### Distance to the site's neighbours and change in volume per atom across point defects in crystals that contain platinum

The distance to the site's neighbours and change in volume per atom in this table came from PET-MAD-S 1.6 calculations run in UPET 0.3.1, one for each of the 14 point defects in crystals that contain platinum.

```
crystal      crystal structure                      defect  mean distance to neighbours (Å)  change in volume (%)
Rb2Pt3S4                  Fmmm  Ba-doped, cell of 36 atoms                           3.8003                 −1.50
PtBi2                     P31m  In-doped, cell of 27 atoms                           2.7622                 −0.97
NiPt3Si4                P2_1/m                    6.25% Cu                           2.5863                 −0.58
Al2Pt             antifluorite  Si-doped, cell of 24 atoms                           2.5204                 −0.54
PtSb2                     Pa-3  Ir-doped, cell of 24 atoms                           2.6593                 −0.51
In2Pt             antifluorite  Mg-doped, cell of 24 atoms                           2.7695                 −0.46
ScInPdPt                 F-43m  Tl-doped, cell of 32 atoms                           2.8887                  0.34
PdPt2IrSi4                  Pm                    6.25% Ge                           2.6229                  0.59
In2Pt8As                P4/mmm  Pb-doped, cell of 44 atoms                           2.8888                  0.64
Pd2Pt                    P-3m1                    11.1% Pb                           2.8158                  1.67
PdPt3Si2Ge2                 Pm                      25% As                           2.6140                  1.70
Al4CuPt3                    R3  In-doped, cell of 32 atoms                           2.7197                  1.85
Al4Ni3Pt                P4/mmm                    8.33% Ag                           2.5892                  2.45
AlPt3                   P4/mbm                      25% Sn                           2.7421                  2.60
```

Here change in volume per atom did not follow distance to the site's neighbours in either direction in any clear way. Ba-doped Rb2Pt3S4 stood out with the largest distance to the site's neighbours of the set, 3.8003 Å, and Si-doped Al2Pt with the smallest distance to the site's neighbours, 2.5204 Å.